The following table gathers calculated band gap, volume per atom and effective electron mass for 14 crystals that contain calcium. The calculations were performed in CP2K at the PBE+D3(BJ) level.

| crystal | structure | band gap (eV) | volume per atom (Å³) | electron mass (mₑ) |
|---|---|---|---|---|
| CaZnAsI | Pmm2 | 1.09 | 34.16 | 0.21 |
| Ca2PI | R-3m | 1.53 | 28.50 | 0.43 |
| CaHgCl4 | P-4m2 | 1.39 | 25.79 | 0.36 |
| Ca4Sb2O | I4/mmm | 0.82 | 25.04 | 0.19 |
| Ca2PF | P-3m1 | 0.44 | 22.11 | 0.22 |
| CsCaH3 | cubic perovskite | 3.17 | 19.17 | 0.45 |
| CsCaF3 | cubic perovskite | 6.99 | 18.98 | 0.45 |
| Ca2NF | P-3m1 | 1.67 | 15.72 | 0.37 |
| BaSrCa4F12 | C2/m | 6.94 | 15.21 | 0.54 |
| BaCaH4 | Pmn2_1 | 2.42 | 14.94 | 1.03 |
| Ca2GeO4 | P2_1/c | 3.91 | 14.42 | 0.44 |
| SrCaSnPbO6 | Cm | 1.09 | 14.05 | 0.38 |
| CaSn2PbO6 | Pmm2 | 1.06 | 13.92 | 0.25 |
| CaH2O2 | P-3m1 | 4.25 | 10.67 | 0.48 |

At 6.99 eV, the band gap of CsCaF3 is the largest in the table, whereas that of Ca2PF, at 0.44 eV, is the smallest. The effective electron mass and the band gap broadly rise together: where the one is larger, the other is usually larger as well.

Compare BaCaH4 with CsCaF3: the effective electron mass is larger for BaCaH4 (1.03 mₑ, against 0.45 mₑ), whereas the band gap is smaller (2.42 eV, against 6.99 eV). The 4 crystals that contain fluorine have a mean band gap of 4.01 eV, the remainder one of 2.07 eV.